**Table of density and effective electron mass for crystals that contain oxygen**

The 9 crystals that contain oxygen in the table below were calculated with PBE in VASP 6.6.1, and for each we give the density and effective electron mass.

```
crystal,density (g/cm³),electron mass (mₑ)
HfSi2GeO8 (R3m),2.8,0.624
BaSi3GeO9 (P-6c2),3.9,0.513
Li2MgNb2O7 (I4/mmm),4.0,0.441
TiSiSn2O8 (Immm),5.6,1.279
Ge3SnO8 (Cmmm),6.2,0.184
GaInO3 (Cm),6.2,0.164
Hf4SN4O (Cm),6.6,1.148
Ba4Sn5PbO15 (P4/mmm),7.3,0.162
LaScTa2O8 (C2),7.3,1.465
```

Comparing the effective electron mass with the density, no clear trend emerges across these crystals.